## Maximum zone-centre phonon frequency without LO shift and shear modulus of crystals of space group P3m1

For this report, 18 crystals of space group P3m1 were studied. Their maximum zone-centre phonon frequency without LO shift and shear modulus, as calculated with PET-MAD-S 1.6 in UPET 0.3.1, are shown in the table. The mean atomic mass in the table is not a result of the calculations. It follows directly from the formula of each crystal.

```
crystal     max. phonon at Γ, no LO shift (cm⁻¹)  shear modulus (GPa)  mean atomic mass (u)
B2PN                                        1001               162.35                    17
Ga5BAs2N4                                    868                74.62                    47
Al6SbAs3N2                                   726                30.44                    45
ScGaN2                                       644                61.39                    36
Nb5MoP3C3                                    638               109.43                    57
TaWSiC                                       636               143.03                   101
HfTiVN3                                      589               144.03                    53
Mg6TeSe3S2                                   391                17.51                    48
SiGe7                                        389                39.56                    67
MgZnCd2S4                                    382                19.57                    55
Zn4TeS3                                      331                30.87                    61
Cd4TeSeS2                                    290                15.79                    90
Zn2AsI                                       266                16.93                    83
Cu2ICl                                       237                13.41                    72
GaInSb2                                      205                24.62                   107
ZnCdTeSe                                     201                18.17                    96
InAgAuSn                                     170                11.10                   135
BaSrCdAs2                                    160                20.31                    97
```

There is a general tendency for the shear modulus and the maximum zone-centre phonon frequency without LO shift to rise together, so a higher shear modulus usually comes with a higher maximum zone-centre phonon frequency without LO shift. BaSrCdAs2 departs from this tendency: its shear modulus is higher than that of Cd4TeSeS2 (20.31 GPa against 15.79 GPa), yet its maximum zone-centre phonon frequency without LO shift is lower (160 cm⁻¹ against 290 cm⁻¹). A further exception is HfTiVN3. Its shear modulus is higher than that of Al6SbAs3N2 (144.03 GPa compared with 30.44 GPa), yet its maximum zone-centre phonon frequency without LO shift (589 cm⁻¹) is lower than that of Al6SbAs3N2 (726 cm⁻¹). For the crystals that contain nitrogen, 5 in total, the mean shear modulus is 94.57 GPa. For the rest it is 36.95 GPa.